## Defect formation energy and maximum shift of a host atom for a set of point defects in crystals that contain magnesium

We calculated the defect formation energy and maximum shift of a host atom of 13 point defects in crystals that contain magnesium with PBE. The calculations used VASP 6.6.1. The table gives the results.

| crystal | crystal structure | defect | defect formation energy (eV) | max. shift of a host atom (Å) |
|---|---|---|---|---|
| MgCr2O4 | I4_1/amd | Mg vacancy, cell of 27 atoms | 5.1 | 0.101 |
| Mg2Zn2HgTe5 | R3m | Te vacancy (site 4 of 5), cell of 29 atoms | 2.8 | 1.204 |
| MgTe | Cmc2_1 | Te vacancy, +1.5% biaxial strain in the (10-10) plane, cell of 31 atoms | 1.9 | 0.498 |
| MgZn3O4 | P3m1 | Mg vacancy, cell of 31 atoms | 7.9 | 0.217 |
| MgO | Pm-3n | Mg interstitial, cell of 25 atoms | 2.1 | 0.010 |
| MgZnGeO4 | I2_12_12_1 | Ge-on-Zn antisite, cell of 28 atoms | 1.8 | 0.337 |
| MgHgS2 | R3m | Hg vacancy, cell of 27 atoms | 2.7 | 0.204 |
| Mg2TiSiO6 | R3 | Ti vacancy, cell of 39 atoms | 13.9 | 0.340 |
| MgZnO2 | P3m1 | O vacancy (site 8 of 8), cell of 47 atoms | 3.7 | 0.296 |
| MgCd5Te3S3 | Pm | S vacancy (next to 4 Cd), cell of 23 atoms | 2.6 | 0.758 |
| Mg4SiGeO8 | Ima2 | O vacancy (site 5 of 6), cell of 27 atoms | 6.6 | 0.035 |
| Mg2ZnCu3 | R-3m | Cu vacancy, cell of 23 atoms | 1.0 | 0.095 |
| MgZnSn2O6 | R3 | Sn interstitial, cell of 41 atoms | 5.7 | 1.216 |

No clear trend connects the maximum shift of a host atom with the defect formation energy in this set.

The defects are neutral, and their energies are given for exchange of atoms with the pure elements.